I've put the maximum zone-centre phonon frequency without LO shift, volume per atom and Young's modulus of 15 crystals that contain carbon into the table below. The figures come from PET-OMat-S calculations run in UPET 0.3.1.

| crystal | structure | max. phonon at Γ, no LO shift (cm⁻¹) | volume per atom (Å³) | Young's modulus (GPa) |
|---|---|---|---|---|
| In2Co3Ni3C2 | P-4m2 | 648.7 | 11.428 | 177.0 |
| Ge3Pb4C | Amm2 | 393.4 | 29.727 | 41.5 |
| Si4GeC5 | I-4m2 | 891.1 | 10.800 | 401.6 |
| HfAlC2 | P4/mmm | 688.2 | 11.458 | 301.4 |
| Ta6AlSiC4 | P-6m2 | 644.1 | 13.181 | 344.5 |
| TaNbC2 | C2/m | 648.0 | 11.332 | 426.8 |
| Ta3Nb5C8 | P3m1 | 657.9 | 11.700 | 256.9 |
| Hf3CN | R-3 | 597.3 | 14.358 | 275.8 |
| Ta4AlGeC2 | P-6m2 | 648.9 | 14.425 | 273.4 |
| Si2GeC3 | I-4m2 | 820.8 | 11.021 | 386.4 |
| TaNb5C6 | R32 | 640.8 | 13.389 | 157.0 |
| Nb3CN2 | I4/mmm | 658.7 | 11.265 | 359.2 |
| Si9SnC2 | Cm | 711.5 | 17.527 | 148.2 |
| Mn3In2Re3C2 | Pmmm | 793.6 | 13.576 | 207.4 |
| Hf2Ti3CN4 | C2/m | 698.1 | 10.700 | 375.7 |

There is a general tendency for the volume per atom to be smaller where the Young's modulus is higher. Hf3CN goes against this: its Young's modulus is higher than that of In2Co3Ni3C2 (275.8 GPa against 177.0 GPa), yet its volume per atom is larger (14.358 Å³ against 11.428 Å³). The Young's modulus is highest for TaNbC2, at 426.8 GPa, and lowest for Ge3Pb4C, at 41.5 GPa.